## Worked example: formation energy and heat capacity at 300 K of crystals that contain strontium

The table below lists the formation energy and heat capacity at 300 K of 7 crystals that contain strontium, all calculated with PBEsol in VASP.

| crystal | structure | formation energy (eV/atom) | isobaric heat capacity at 300 K (J/(K·mol of atoms)) |
|---|---|---|---|
| SrCa3 | Cu3Au type | 0.013 | 25.75 |
| Sr2IN | R-3m | −1.259 | 24.07 |
| SrAuO2 | P4/mmm | −1.506 | 23.80 |
| Sr2WMoO8 | I-4 | −2.676 | 19.44 |
| SrCaZnN2 | Cmcm | −0.710 | 21.61 |
| SrPd2As2 | I4/mmm | −0.793 | 25.26 |
| SrCaGa8 | Cmmm | −0.419 | 24.86 |

As a rule, heat capacity at 300 K and formation energy move together in this table. A higher heat capacity at 300 K tends to come with a higher formation energy, though not in every case. An exception appears with Sr2IN and SrCaZnN2. Although Sr2IN has the higher heat capacity at 300 K (24.07 J/(K·mol of atoms) against 21.61 J/(K·mol of atoms)), its formation energy of −1.259 eV/atom is lower than the −0.710 eV/atom of SrCaZnN2. Of all the crystals listed, SrCa3 has the highest heat capacity at 300 K, 25.75 J/(K·mol of atoms), while Sr2WMoO8 has the lowest, 19.44 J/(K·mol of atoms).